Here we look at 11 crystals that contain strontium. For each one the table gives maximum atomic spin moment, volume per atom and density, calculated with r2SCAN+rVV10 using the unnamed plane-wave code.

\begin{tabular}{lrrrr}
\hline
crystal & structure & max. spin moment of an atom (μB) & volume per atom (Å³) & density (g/cm³) \\
\hline
Sr2FeO3 & Immm & 3.5 & 14.8 & 5.2 \\
Sr4MnCuO6 & C2/m & 2.9 & 14.4 & 5.4 \\
BaSrCu6O8 & Immm & 0.6 & 13.8 & 5.5 \\
BaSrCo4O6 & C2/m & 0.9 & 13.7 & 5.6 \\
Sr3MgFe2O6 & P4/mmm & 3.2 & 13.5 & 5.1 \\
Sr3ZnFe2O6 & P4/mmm & 3.2 & 13.5 & 5.5 \\
SrCuO2 & Cmcm & 0.6 & 13.3 & 5.7 \\
SrCo2O3 & Cmmm & 1.2 & 12.8 & 5.5 \\
SrYFe2O5 & P4/mmm & 3.6 & 12.1 & 5.6 \\
Sr2TiFeO6 & P4/mmm & 3.1 & 11.5 & 5.4 \\
SrTi3O6 & P4/mmm & 1.6 & 11.4 & 4.8 \\
\hline
\end{tabular}

For the volume per atom, the two ends of the range are Sr2FeO3 and SrTi3O6. Sr2FeO3 sits at the top with 14.8 Å³, and SrTi3O6 sits at the bottom with 11.4 Å³. The volume per atom does not follow the maximum atomic spin moment in any obvious way. Neither one rises or falls with the other across the table.